Calculated volume per atom and density for crystals that contain oxygen

This entry covers 14 crystals that contain oxygen. Their volume per atom and density come from PET-OMat-S calculations run in UPET 0.3.1. The column for the mean atomic mass is taken from the formula rather than from the calculations.

```json
[
  {"crystal": "ZrTiPb2O6", "structure": "P4/mmm", "volume per atom (Å³)": 13.6, "density (g/cm³)": 7.9, "mean atomic mass (u)": 65},
  {"crystal": "HfTiO4", "structure": "R-3m", "volume per atom (Å³)": 10.2, "density (g/cm³)": 7.9, "mean atomic mass (u)": 48},
  {"crystal": "PbZrO3", "structure": "Amm2", "volume per atom (Å³)": 15.0, "density (g/cm³)": 7.7, "mean atomic mass (u)": 69},
  {"crystal": "LaCoO3", "structure": "cubic perovskite", "volume per atom (Å³)": 11.3, "density (g/cm³)": 7.2, "mean atomic mass (u)": 49},
  {"crystal": "LaAlO3", "structure": "I4/mcm", "volume per atom (Å³)": 11.1, "density (g/cm³)": 6.4, "mean atomic mass (u)": 43},
  {"crystal": "AgNbO3", "structure": "R-3", "volume per atom (Å³)": 14.1, "density (g/cm³)": 5.9, "mean atomic mass (u)": 50},
  {"crystal": "ZnCu2O4", "structure": "spinel", "volume per atom (Å³)": 10.6, "density (g/cm³)": 5.8, "mean atomic mass (u)": 37},
  {"crystal": "LiInO2", "structure": "I4_1/amd", "volume per atom (Å³)": 11.4, "density (g/cm³)": 5.6, "mean atomic mass (u)": 38},
  {"crystal": "ZnCdSi2O6", "structure": "Cm", "volume per atom (Å³)": 9.9, "density (g/cm³)": 5.5, "mean atomic mass (u)": 33},
  {"crystal": "Al2GaInO6", "structure": "R3", "volume per atom (Å³)": 10.1, "density (g/cm³)": 5.5, "mean atomic mass (u)": 33},
  {"crystal": "MgZnO2", "structure": "P4/nmm", "volume per atom (Å³)": 9.9, "density (g/cm³)": 5.1, "mean atomic mass (u)": 30},
  {"crystal": "TiMoN2O2", "structure": "C2/m", "volume per atom (Å³)": 12.8, "density (g/cm³)": 4.4, "mean atomic mass (u)": 34},
  {"crystal": "TiV3O8", "structure": "Imm2", "volume per atom (Å³)": 10.4, "density (g/cm³)": 4.4, "mean atomic mass (u)": 27},
  {"crystal": "SiGeSn2O8", "structure": "P-4m2", "volume per atom (Å³)": 23.9, "density (g/cm³)": 2.7, "mean atomic mass (u)": 39}
]
```

A higher mean atomic mass tends to come with a larger volume per atom in this table. HfTiO4 and TiMoN2O2 go against this: HfTiO4 has a mean atomic mass of 48 u and TiMoN2O2 one of 34 u, but the volume per atom is 10.2 Å³ for HfTiO4 and 12.8 Å³ for TiMoN2O2, so that of HfTiO4 is smaller. ZrTiPb2O6 and SiGeSn2O8 are a further exception. ZrTiPb2O6 has the higher mean atomic mass (65 u against 39 u), yet its volume per atom is smaller (13.6 Å³ against 23.9 Å³).